**Results of a calculation of density and lattice parameter a for crystals of the CsCl type that contain indium**

In a series of Quantum ESPRESSO calculations with PBEsol, the density and lattice parameter a were determined for 11 crystals of the CsCl type that contain indium, and the table summarizes the outcome.

| crystal | density (g/cm³) | a (Å) |
|---|---|---|
| HfIn | 11.483 | 3.4874 |
| InPd | 10.761 | 3.2440 |
| InSb | 7.580 | 3.7283 |
| InSn | 7.491 | 3.7270 |
| ZnIn | 7.430 | 3.4277 |
| InGe | 7.142 | 3.5192 |
| LaIn | 7.133 | 3.8945 |
| YIn | 6.656 | 3.7042 |
| InF | 6.378 | 3.2661 |
| LiIn | 5.446 | 3.3361 |
| MgIn | 5.089 | 3.5673 |

Of all the crystals listed, HfIn shows the highest density (11.483 g/cm³) and MgIn the lowest (5.089 g/cm³). No evident connection between the lattice parameter a and the density can be read from the table.